### Computed minimum direct gap, electron affinity and ionisation energy across a set of films that contain oxygen

Using Quantum ESPRESSO, the minimum direct gap, electron affinity and ionisation energy of the 8 films that contain oxygen collected in this table were computed with PBE. Before these calculations, the structures had been relaxed with r2SCAN.

| crystal | crystal structure | film | minimum direct gap (eV) | electron affinity (eV) | ionisation energy (eV) |
|---|---|---|---|---|---|
| HfSnO4(110) | I4_1md | 9.6 Å | 2.49 | 5.4 | 7.812 |
| SiO2(100) | P4_12_12 | 10.1 Å | 2.52 | 4.2 | 6.743 |
| Nb2O5(110) | C2/m | 11.0 Å | 2.53 | 4.2 | 6.642 |
| PbSO3(010) | P2_1/m | 8.0 Å | 2.60 | 3.4 | 5.944 |
| ZrSeO(100) | P4/nmm | 9.1 Å | 1.07 | 4.1 | 5.202 |
| LaCuO2(11-20) | R-3m | 3.8 Å | 2.41 | 1.7 | 4.059 |
| ZrO2(010) | P2_1/c | 10.4 Å | 1.96 | 1.6 | 3.609 |
| Sr2PdO3(001) | Immm | 19.1 Å | 0.45 | 2.5 | 2.742 |

The smallest minimum direct gap is found for Sr2PdO3(001) (0.45 eV), the largest minimum direct gap for PbSO3(010) (2.60 eV). Moving to entries with a larger minimum direct gap, one usually finds that the ionisation energy is higher as well. This does not hold for PbSO3(010) compared with HfSnO4(110). With a larger minimum direct gap, 2.60 eV versus 2.49 eV, PbSO3(010) nonetheless has a lower ionisation energy, 5.944 eV versus 7.812 eV.